# Calculated effective hole mass, formation energy and band gap, crystals that contain potassium

The table lists effective hole mass, formation energy and band gap for 12 crystals that contain potassium. We compute all values with PBEsol in VASP.

| crystal | structure | hole mass (mₑ) | formation energy (eV/atom) | band gap (eV) |
|---|---|---|---|---|
| KLaC2O6 | Pmn2_1 | 2.12 | -2.24 | 3.853 |
| KLaHf2O6 | I-42m | 1.24 | -3.38 | 4.070 |
| KScTi2O6 | Amm2 | 1.60 | -3.00 | 2.401 |
| KAl2TlF8 | Cmmm | 1.44 | -3.18 | 4.984 |
| CsK3Se6 | Cm | 1.37 | -0.80 | 0.710 |
| KLuMgH6 | P3m1 | 0.34 | -0.25 | 1.302 |
| K4AgAuSb2 | C2/m | 1.22 | -0.43 | 1.003 |
| K2SeI3Br3 | R3m | 0.81 | -0.94 | 0.859 |
| KNa2LiO2 | I4mm | 2.53 | -1.29 | 1.692 |
| K2LiAs | P6_3/mmc | 0.81 | -0.41 | 0.435 |
| K4HI3 | P4/mmm | 8.24 | -1.21 | 3.096 |
| KGaO2 | P6_3/mmc | 1.77 | -1.47 | 0.939 |

Among these crystals, KAl2TlF8 shows the largest band gap (4.984 eV), while K2LiAs shows the smallest (0.435 eV). The band gap and the formation energy tend to move in opposite directions: a larger band gap usually comes with a lower formation energy. Not every pair follows the pattern. For KLuMgH6 and CsK3Se6, the band gaps are 1.302 eV and 0.710 eV, so KLuMgH6 has the larger band gap, yet the formation energies are -0.25 eV/atom and -0.80 eV/atom, and the formation energy of KLuMgH6 is the higher one.